## Table of mean nearest-neighbour distance, electron affinity and band gap for films with (110) faces

Here you find calculated mean nearest-neighbour distance, electron affinity and band gap for 8 films with (110) faces. The method is revPBE, and the program is SIESTA.

```json
[
  {"crystal": "TiO2(110)", "crystal structure": "C2/m", "film": "10.7 Å", "mean nearest-neighbour distance (Å)": 1.84, "electron affinity (eV)": 4.37, "band gap (eV)": 2.725},
  {"crystal": "BP(110)", "crystal structure": "zinc blende", "film": "6.4 Å", "mean nearest-neighbour distance (Å)": 1.94, "electron affinity (eV)": 4.93, "band gap (eV)": 0.766},
  {"crystal": "CuInS2(110)", "crystal structure": "I-42d", "film": "5.9 Å", "mean nearest-neighbour distance (Å)": 2.35, "electron affinity (eV)": 4.13, "band gap (eV)": 1.091},
  {"crystal": "Ga2AsP(110)", "crystal structure": "–", "film": "8 Å, P at the surface", "mean nearest-neighbour distance (Å)": 2.43, "electron affinity (eV)": 3.78, "band gap (eV)": 1.112},
  {"crystal": "BeTe(110)", "crystal structure": "zinc blende", "film": "17.8 Å", "mean nearest-neighbour distance (Å)": 2.44, "electron affinity (eV)": 3.52, "band gap (eV)": 1.681},
  {"crystal": "GaAs(110)", "crystal structure": "–", "film": "8 Å, As at the surface", "mean nearest-neighbour distance (Å)": 2.49, "electron affinity (eV)": 3.59, "band gap (eV)": 1.061},
  {"crystal": "Ga2SbAs(110)", "crystal structure": "–", "film": "8 Å, Sb at the surface", "mean nearest-neighbour distance (Å)": 2.52, "electron affinity (eV)": 3.43, "band gap (eV)": 0.538},
  {"crystal": "CdBiS2Br(110)", "crystal structure": "C2/m", "film": "7.8 Å", "mean nearest-neighbour distance (Å)": 2.63, "electron affinity (eV)": 4.06, "band gap (eV)": 2.019}
]
```

BP(110) has the largest electron affinity in the table, with 4.93 eV. Ga2SbAs(110) has the smallest electron affinity, with 3.43 eV. Compare the mean nearest-neighbour distance and electron affinity columns. Mostly, where the mean nearest-neighbour distance is larger, the electron affinity is smaller.

Not all crystals follow it. CdBiS2Br(110) has a larger mean nearest-neighbour distance than BeTe(110), 2.63 Å versus 2.44 Å. Its electron affinity, however, is larger: 4.06 eV versus 3.52 eV. The mean electron affinity is 3.60 eV for the 3 crystals that contain gallium. It is 4.20 eV for the remaining crystals.